The table lists the static permittivity and linear thermal expansion coefficient at 300 K of 6 crystals that contain selenium, calculated with LDA in VASP.

```
crystal	static relative permittivity	linear thermal expansion at 300 K (×10⁻⁶/K)
BaSe (rock salt)	13	12.6
CaSe (rock salt)	12	13.6
SrSe (rock salt)	11	13.3
ZnSe (wurtzite)	10	6.5
ZnBeSe2 (P-4m2)	9	7.0
BeSe (zinc blende)	8	6.5
```

The static permittivity ranges from 8 for BeSe to 13 for BaSe. The static permittivity and the linear thermal expansion coefficient at 300 K mostly rise together: crystals with a higher static permittivity usually show a larger linear thermal expansion coefficient at 300 K. BaSe and CaSe depart from this pattern. The static permittivity is higher for BaSe (13) than for CaSe (12), yet the linear thermal expansion coefficient at 300 K of BaSe, at 12.6 ×10⁻⁶/K, is smaller than the 13.6 ×10⁻⁶/K found for CaSe. The series CaSe 12, SrSe 11, BaSe 13 replaces one element by the next one down its group, yet the static permittivity rises at some steps and falls at others.